**Crystals of space group Pm: calculated volume per atom, density and formation energy**

The following table gives volume per atom, density and formation energy for 12 crystals of space group Pm. The values were obtained with PBEsol, as implemented in VASP. Unlike the other columns, the mean atomic mass requires no calculation beyond the formula.

```
crystal,volume per atom (Å³),density (g/cm³),formation energy (eV/atom),mean atomic mass (u)
Al2GaBP2N2,13.2,3.5,-0.58,28
ZrGe3O8,13.5,4.5,-2.07,36
Ga5InSbAs2P3,23.1,5.0,-0.27,69
Ti3GeSnC3,15.2,5.1,0.23,46
BaSrGa2As2,26.6,5.4,-0.72,86
Y2GaInN4,15.5,5.6,-0.88,52
Ti2NbNi2Si3,13.7,5.9,-0.48,49
ZnCdHg2S4,23.6,6.2,-0.43,88
TiV3Co3PdSi4,12.4,6.7,-0.69,50
TiPd2PtSi4,14.7,8.0,-0.58,71
Ta2VCN2,10.7,11.7,-0.89,75
Pt3IrSi4,14.6,12.6,-0.77,111
```

Of the crystals listed, Pt3IrSi4 has the highest density (12.6 g/cm³) and Al2GaBP2N2 the lowest (3.5 g/cm³). Crystals with a higher density mostly have a higher mean atomic mass as well. TiV3Co3PdSi4 does not follow this tendency: its density is higher than that of BaSrGa2As2 (6.7 g/cm³ compared with 5.4 g/cm³), yet its mean atomic mass is lower (50 u compared with 86 u). Density is mean atomic mass over volume per atom, so the larger volume per atom of BaSrGa2As2 (26.6 Å³, against 12.4 Å³ for TiV3Co3PdSi4) makes it the less dense crystal even though its atoms are heavier. The 4 crystals that contain gallium have a mean density of 4.9 g/cm³. For the others, the mean is 7.6 g/cm³. Some of these crystals exist only on paper, and calculations of this kind do not show which of them can be made.